The following table reports the ionisation energy, minimum direct gap and electron affinity of 16 films with (110) faces. All values were computed at the HSE06@PBE level with GPAW. Prior to these calculations, the geometries were relaxed with PBE.

| crystal | crystal structure | film | ionisation energy (eV) | minimum direct gap (eV) | electron affinity (eV) |
|---|---|---|---|---|---|
| AgIO4(110) | I-42m | 7.4 Å | 7.89 | 2.56 | 5.7 |
| SnSe2(110) | I-42d | 8.9 Å | 6.80 | 2.18 | 4.6 |
| In2Se3(110) | Imm2 | 11.6 Å | 6.63 | 2.05 | 4.6 |
| HfGeTe4(110) | Cmc2_1 | 11.5 Å | 5.06 | 1.07 | 4.1 |
| Mg2As2O7(110) | C2/m | 5.2 Å | 9.06 | 5.02 | 4.0 |
| MgSnP2(110) | I-42d | 4.2 Å | 6.14 | 2.26 | 3.9 |
| GaAgSe2(110) | I-42d | 4.3 Å | 6.70 | 3.30 | 3.6 |
| ZnS(110) | zinc blende | 9.6 Å | 6.90 | 3.44 | 3.5 |
| ZnBeO2(110) | I-42d | 9.1 Å | 7.77 | 4.54 | 3.4 |
| LiI(110) | rock salt | 4.3 Å | 6.75 | 4.79 | 2.0 |
| LiSi2N3(110) | Cmc2_1 | 13.8 Å | 6.44 | 5.28 | 1.4 |
| CsI(110) | CsCl type | 16.5 Å | 5.61 | 4.24 | 1.4 |
| CaO(110) | rock salt | 6.8 Å | 4.96 | 3.66 | 1.3 |
| BaSrCl2F2(110) | Imma | 6.5 Å | 7.53 | 6.28 | 1.3 |
| SrCa2F6(110) | Immm | 6.5 Å | 9.62 | 8.41 | 1.2 |
| LiBO2(110) | I-42d | 8.9 Å | 7.91 | 7.36 | 0.8 |

The electron affinity ranges from 0.8 eV for LiBO2(110) to 5.7 eV for AgIO4(110). For most of the crystals, a larger minimum direct gap goes together with a smaller electron affinity. One departure from the trend involves Mg2As2O7(110) and CaO(110): Mg2As2O7(110) has the larger minimum direct gap of the two (5.02 eV versus 3.66 eV) but the larger electron affinity (4.0 eV versus 1.3 eV).